# Calculated elastic constant C44, lattice parameter a, transverse speed of sound and Young's modulus of crystals of the Cu3Au type

This table brings together the elastic constant C44, lattice parameter a, transverse speed of sound and Young's modulus of 9 crystals of the Cu3Au type. The numbers come from calculations with MACE-MPA-0 in MACE 0.3.16.

| crystal | C44 (GPa) | a (Å) | transverse speed of sound (km/s) | Young's modulus (GPa) |
|---|---|---|---|---|
| La3Pb | 30 | 5.075 | 1.6 | 53 |
| NbPt3 | 82 | 3.998 | 2.1 | 205 |
| PtW3 | 107 | 3.977 | 2.2 | 252 |
| TiAl3 | 83 | 3.960 | 4.4 | 167 |
| GaPt3 | 86 | 3.943 | 1.9 | 174 |
| NbIr3 | 224 | 3.932 | 3.3 | 514 |
| NbRh3 | 158 | 3.911 | 3.5 | 350 |
| TaCo3 | 154 | 3.654 | 3.1 | 301 |
| NbCo3 | 136 | 3.651 | 3.4 | 279 |

On the whole, the lattice parameter a and the elastic constant C44 run against each other: where the lattice parameter a is larger, the elastic constant C44 tends to be lower. Compare NbIr3 with NbCo3: the lattice parameter a is larger for NbIr3 (3.932 Å against 3.651 Å), while the elastic constant C44 is higher (224 GPa against 136 GPa). A clean group trend shows up in NbCo3 3.651 Å, NbRh3 3.911 Å, NbIr3 3.932 Å. As one element moves down its group, the lattice parameter a goes up each time. A nearly equal lattice parameter a, 3.977 Å for PtW3 and 3.932 Å for NbIr3, does not mean a similar elastic constant C44: here it is 107 GPa against 224 GPa. The largest lattice parameter a belongs to La3Pb and the smallest lattice parameter a to NbCo3, with 5.075 Å and 3.651 Å respectively.